### Young's modulus, longitudinal speed of sound and formation energy computed for crystals that contain platinum

We calculated the Young's modulus, longitudinal speed of sound and formation energy of 11 crystals that contain platinum with SevenNet-l3i5, using SevenNet. The results are listed below.

| crystal | structure | Young's modulus (GPa) | longitudinal speed of sound (km/s) | formation energy (eV/atom) |
|---|---|---|---|---|
| MnCo9Pt2 | P-3m1 | 235.5 | 5.135 | −0.01 |
| Co6NiPt | P-6m2 | 187.4 | 5.055 | −0.02 |
| Ni3Pt | Cu3Au type | 205.2 | 4.981 | −0.09 |
| Cu2PdPt | C2/m | 153.5 | 4.447 | −0.12 |
| Fe5Co4Pt | P4/mmm | 222.2 | 5.526 | −0.12 |
| PtPb2 | P31m | 22.9 | 1.728 | −0.17 |
| InPtRuSb | Cm | 71.1 | 3.792 | −0.24 |
| NiPt3As8 | R-3 | 124.0 | 4.505 | −0.46 |
| HfCoPt6 | P4/mmm | 210.7 | 4.266 | −0.59 |
| Hf2NiPt5Si8 | Pm | 51.9 | 4.159 | −0.61 |
| CdPtCl6 | R-3 | 30.4 | 3.116 | −0.65 |

There is a tendency for the formation energy to be higher when the longitudinal speed of sound is higher. The tendency does not hold for HfCoPt6 and PtPb2. Although HfCoPt6 has a higher longitudinal speed of sound (4.266 km/s against 1.728 km/s), its formation energy of −0.59 eV/atom is lower than the −0.17 eV/atom of PtPb2. Likewise, the formation energy of Fe5Co4Pt is lower than that of Co6NiPt (−0.12 eV/atom against −0.02 eV/atom), even though Fe5Co4Pt has the higher longitudinal speed of sound, 5.526 km/s against 5.055 km/s.